On the formation energy and transverse speed of sound of crystals that contain potassium

Listed below are the formation energy and transverse speed of sound of 13 crystals that contain potassium, each of them calculated at the SevenNet-0+D3(BJ) level with SevenNet.

```
crystal    structure  formation energy (eV/atom)  transverse speed of sound (km/s)
KNa4AuSb2       R-3m                     -0.4726                             1.165
K2GePbO4          C2                     -1.6812                             1.689
K2PdF6         Fm-3m                     -2.0982                             1.721
KNa4LiSb2       R-3m                     -0.4339                             1.760
K3NaTe2O8      P-3m1                     -1.5042                             1.903
Rb2K3Cl5        C2/m                     -2.1082                             1.926
Rb2KNb3O9       P3m1                     -2.4864                             2.308
RbK2Nb3O9       P3m1                     -2.5117                             2.481
KNbO3            R3m                     -2.5376                             2.583
K3NaS2O8       P-3m1                     -2.0209                             2.787
KLaHf2O6        Pmm2                     -3.4163                             3.289
KLaSn2O6        Amm2                     -2.2605                             3.478
KLiTa2O6        Pmm2                     -2.7335                             3.531
```

As a rough tendency, rather than a strict rule, the transverse speed of sound is lower for those crystals whose formation energy is higher. K3NaS2O8 runs against this tendency: its formation energy of -2.0209 eV/atom is higher than that of Rb2KNb3O9 (-2.4864 eV/atom), yet its transverse speed of sound, 2.787 km/s, is higher than the 2.308 km/s found for Rb2KNb3O9. Calculations of this kind cannot show whether all of these crystals can actually be made, and some of them exist only on paper.